For 11 crystals of three elements, the volume per atom and formation energy were calculated with PBE+U, using VASP 6.6.1. The results are given in the table below. No calculation was needed for the mean atomic mass, since it follows from the formula.

| crystal | volume per atom (Å³) | mean atomic mass (u) | formation energy (eV/atom) |
|---|---|---|---|
| NdCoO3 (Pnma) | 11.9 | 50.2 | -2.58 |
| TmMnO3 (P6_3cm) | 12.4 | 54.4 | -3.10 |
| Na7VO6 (R3) | 12.9 | 22.0 | -1.74 |
| Na5V2O6 (P-31m) | 13.2 | 24.1 | -1.80 |
| Ni2Se3O8 (C2/c) | 14.5 | 37.1 | -1.27 |
| Mn5Sb3O14 (P31m) | 15.1 | 39.3 | -1.59 |
| Fe2Se3O9 (P6_3/m) | 15.4 | 35.2 | -1.41 |
| TlCoO2 (Pna2_1) | 15.9 | 73.8 | -1.06 |
| K3NiO3 (C2/m) | 18.1 | 32.0 | -1.37 |
| Gd2Ga3Ge4 (Cmce) | 20.5 | 90.5 | -0.37 |
| Gd2Tl15Ge2 (R-3m) | 32.8 | 185.6 | 0.10 |

The formation energy and the volume per atom mostly move in the same direction. A crystal with a higher formation energy usually also has a larger volume per atom. Compare Ni2Se3O8 and Fe2Se3O9: the formation energy is higher for Ni2Se3O8 (-1.27 eV/atom as opposed to -1.41 eV/atom), yet the volume per atom of Ni2Se3O8 is smaller, at 14.5 Å³ against 15.4 Å³. The highest formation energy in the table belongs to Gd2Tl15Ge2 (0.10 eV/atom), and the lowest belongs to TmMnO3 (-3.10 eV/atom).